## Results for crystals of space group P-4m2: elastic constant C11, formation energy, maximum zone-centre phonon frequency without LO shift and shear modulus

For 18 crystals of space group P-4m2, elastic constant C11, formation energy, maximum zone-centre phonon frequency without LO shift and shear modulus were calculated with PBE using VASP 6.6.1. The results are given below.

| crystal | C11 (GPa) | formation energy (eV/atom) | max. phonon at Γ, no LO shift (cm⁻¹) | shear modulus (GPa) |
|---|---|---|---|---|
| Cd2TeSe | 64 | −0.5270 | 155.12 | 14 |
| Hg2PbP2 | 82 | 0.3154 | 180.30 | 14 |
| Ge2SnPb | 72 | 0.1466 | 199.24 | 22 |
| CdHgTeS | 67 | −0.3108 | 231.92 | 13 |
| Cd2SeS | 76 | −0.6226 | 235.74 | 16 |
| Rb3K3Ag2O2 | 32 | −0.5668 | 259.99 | 10 |
| AlGaIn2Sb4 | 75 | −0.1286 | 299.71 | 23 |
| Ga2SbP | 110 | −0.2147 | 299.72 | 36 |
| GaAlSb2 | 91 | −0.1620 | 315.69 | 29 |
| Al4Sb3As | 100 | −0.2225 | 337.91 | 31 |
| Al3Sb2As | 102 | −0.2442 | 342.17 | 32 |
| GaAlAs2 | 125 | −0.4138 | 357.88 | 40 |
| Cu2SeO | 115 | −0.2899 | 428.98 | 10 |
| RbScZnN2 | 121 | −0.6002 | 471.17 | 18 |
| MgZnO2 | 204 | −2.0420 | 516.54 | 44 |
| ScInN2 | 219 | −0.7513 | 572.10 | 45 |
| NbSiC2 | 323 | 0.2042 | 676.25 | 47 |
| Cu3Ag3N2 | 175 | 0.5255 | 689.81 | 24 |

In general, where the elastic constant C11 is higher, the shear modulus is higher too. The tendency does not hold for Cu2SeO compared with AlGaIn2Sb4. Although the elastic constant C11 of Cu2SeO is higher (115 GPa against 75 GPa), its shear modulus, 10 GPa, is lower than the 23 GPa of AlGaIn2Sb4. The 3 crystals that contain selenium have a mean shear modulus of 13 GPa. The others have a mean of 29 GPa.